**Calculated minimum optical phonon frequency and band gap of crystals of space group P4/mmm that contain fluorine**

For 10 crystals of space group P4/mmm that contain fluorine, we calculated minimum optical phonon frequency and band gap with PBEsol in SIESTA 5.4.2. The results are in the table.

| crystal | min. optical phonon at Γ (cm⁻¹) | band gap (eV) |
|---|---|---|
| AlH2F | 230.2 | 1.57 |
| K2PdF4 | 101.4 | 1.31 |
| GaH2F | 83.2 | 0.00 |
| YHF2 | 76.9 | 3.82 |
| NbTeF2 | 70.5 | 0.00 |
| InH2F | 49.0 | 0.00 |
| YInF6 | 44.0 | 4.05 |
| NaSnBr2F | −86.6 | 0.21 |
| CuGePF | −105.6 | 0.00 |
| LiInF2 | −241.4 | 0.55 |

Knowing the band gap of a crystal here does not tell much about its minimum optical phonon frequency. Imaginary phonon frequencies appear in the table as negative numbers. Any one of them shows that the structure is not stable as it is.